Point defects in crystals that contain cobalt: calculated outward shift of the neighbours and defect formation energy

Listed below are 8 point defects in crystals that contain cobalt together with their outward shift of the neighbours and defect formation energy. These quantities were computed at the MACE-MPA-0 level, and MACE 0.3.16 was used for all calculations.

\begin{tabular}{lrrrr}
\hline
crystal & crystal structure & defect & mean outward shift of neighbours (Å) & defect formation energy (eV) \\
\hline
Co2CuS4 & spinel & Co-on-Cu antisite, cell of 28 atoms & -0.102 & -0.08 \\
Co3Ir & P-6m2 & Co-on-Ir antisite, cell of 36 atoms & -0.028 & 0.01 \\
CoNi3 & I4/mmm & Co-on-Ni antisite (site 1 of 2), cell of 32 atoms & -0.007 & 0.04 \\
FeCo & CsCl type & Co-on-Fe antisite, cell of 32 atoms & 0.007 & 0.51 \\
FeCoB2 & Pmn2\_1 & B vacancy (site 2 of 2), cell of 31 atoms & -0.052 & 1.12 \\
CoPt & P4/mmm & Co vacancy, cell of 31 atoms & -0.009 & 1.19 \\
Ti4Co7Ge6 & Im-3m & Ge-on-Co antisite (4-fold site), cell of 34 atoms & 0.195 & 1.29 \\
CoNi3SiGe3 & Pm & Si-on-Ni antisite (next to 2 Co, 4 Ge, 2 Ni and 2 Si), cell of 32 atoms & 0.034 & 1.87 \\
\hline
\end{tabular}

The highest defect formation energy in the table is found for the Si-on-Ni antisite in CoNi3SiGe3 (1.87 eV), and the lowest for the Co-on-Cu antisite in Co2CuS4 (-0.08 eV). In most cases, the outward shift of the neighbours is larger where the defect formation energy is higher. Contrary to this tendency, the B vacancy in FeCoB2 has a higher defect formation energy than the Co-on-Ni antisite in CoNi3 (1.12 eV against 0.04 eV), while its outward shift of the neighbours is smaller (-0.052 Å against -0.007 Å).

The energies reported for the defects, which are all neutral, correspond to the exchange of atoms with the pure elements.